The table lists the mean nearest-neighbour distance, formation energy and minimum direct gap of 12 crystals that contain niobium, which we calculate with r2SCAN+D3(BJ) in the unnamed plane-wave code. We derive the mean atomic mass from the formula, not from the calculations.

```
crystal,mean nearest-neighbour distance (Å),formation energy (eV/atom),mean atomic mass (u),minimum direct gap (eV)
NbBO4 (I4_1/amd),1.561,-2.82,27.95,3.2
Nb2O5 (Pmmn),1.855,-2.87,37.97,3.4
NbAlO4 (Pbcn),1.879,-3.10,30.65,3.3
NbF5 (I4/m),1.890,-3.26,31.32,5.1
LuNbO4 (I4_1/a),1.942,-3.45,55.31,4.3
NbBr2O (C2),2.222,-1.90,67.18,1.3
ScNbS4 (I-4),2.306,-1.33,44.35,2.3
NbInS4 (I-4),2.315,-0.84,55.99,1.6
NbI2O (C2),2.332,-1.63,90.68,1.1
NbReMoS6 (Cm),2.398,-1.07,63.05,1.1
NbIr2BiS8 (Pmn2_1),2.415,-0.66,78.57,0.4
NbBr5 (I4/m),2.502,-1.13,82.07,1.4
```

- Crystals with a larger mean nearest-neighbour distance mostly have a higher mean atomic mass as well.
- NbInS4 and NbBr2O run against this tendency: NbInS4 has the larger mean nearest-neighbour distance of the two (2.315 Å against 2.222 Å), yet its mean atomic mass, 55.99 u, is lower than that of NbBr2O, 67.18 u.
- The table places NbBr5 at the top in mean nearest-neighbour distance, with 2.502 Å, and NbBO4 at the bottom, with 1.561 Å.
- A mean nearest-neighbour distance of 2.306 Å for ScNbS4 and 2.332 Å for NbI2O puts the two close together, but the mean atomic mass sets them apart: 44.35 u against 90.68 u.